The values of formation energy, volume per atom, density and effective electron mass below were calculated, not measured. They cover 9 crystals that contain bismuth and were obtained with PBE+D3(BJ) in Quantum ESPRESSO.

```
crystal,structure,formation energy (eV/atom),volume per atom (Å³),density (g/cm³),electron mass (mₑ)
BiPF10,P-1,-2.109,15.116,3.9,1.8
Bi3SbBr4O4,I4mm,-1.247,20.721,7.6,0.4
KBiO2,P4mm,-1.245,17.431,6.7,0.3
BiSbBr2O2,Imma,-1.223,20.477,7.1,0.4
BiI3,P-3,-0.773,45.117,5.4,0.5
Bi2SeSCl2,Pmc2_1,-0.756,26.549,6.3,0.4
BiSeCl,Pnma,-0.724,27.380,6.5,0.3
BiSbS2I2,Pmc2_1,-0.596,29.247,6.1,0.3
Bi2Te2ICl,P3m1,-0.570,34.771,6.7,0.2
```

For the volume per atom, BiPF10 marks the low end of the table and BiI3 the high end. Where the volume per atom is larger, the formation energy is usually higher too. BiI3 and BiSeCl go against the tendency. The volume per atom is larger for BiI3, at 45.117 Å³ against 27.380 Å³. Its formation energy is still lower, at -0.773 eV/atom against -0.724 eV/atom. For the 3 crystals that contain iodine, the mean volume per atom is 36.378 Å³. For the rest it is 21.279 Å³.